So far, 6 films with (101) faces have been calculated with LDA in SIESTA 5.4.2, and their density of states near the Fermi level, maximum atomic spin moment and work function are listed in the table. As input, the calculations used structures previously relaxed with PBE.

\begin{tabular}{lrrrrr}
\hline
crystal & crystal structure & film & DOS within 0.2 eV of the Fermi level (states/eV per atom) & max. spin moment of an atom (μB) & work function (eV) \\
\hline
BaCo2As2(101) & I4/mmm & 7.6 Å & 0.578 & 0.001 & 3.64 \\
Ni2Pd(101) & I4/mmm & 10.3 Å & 1.916 & 0.834 & 4.75 \\
Co2B(101) & I4/mcm & 4.8 Å & 1.325 & 1.108 & 4.85 \\
Co2Pt3Rh(101) & P4/mmm & 10.6 Å & 1.563 & 2.002 & 5.03 \\
SrFe2As2(101) & I4/mmm & 7.5 Å & 0.911 & 2.032 & 4.00 \\
FeNi(101) & P4/mmm & 8.2 Å & 0.960 & 2.794 & 5.04 \\
\hline
\end{tabular}

Looking across the table, maximum atomic spin moment and work function tend to rise together, although the trend is not strict. For SrFe2As2(101) and Co2B(101), things go the other way: SrFe2As2(101) leads in maximum atomic spin moment with 2.032 μB against 1.108 μB, but its work function is smaller, at 4.00 eV compared with 4.85 eV. For maximum atomic spin moment, the range runs from 0.001 μB for BaCo2As2(101) up to 2.794 μB for FeNi(101). The maximum atomic spin moment of Co2Pt3Rh(101) (2.002 μB) is close to that of SrFe2As2(101) (2.032 μB), but the work function is not: 5.03 eV compared with 4.00 eV. Taking the 3 crystals that contain cobalt separately, their mean maximum atomic spin moment is 1.037 μB, and that of the others 1.887 μB.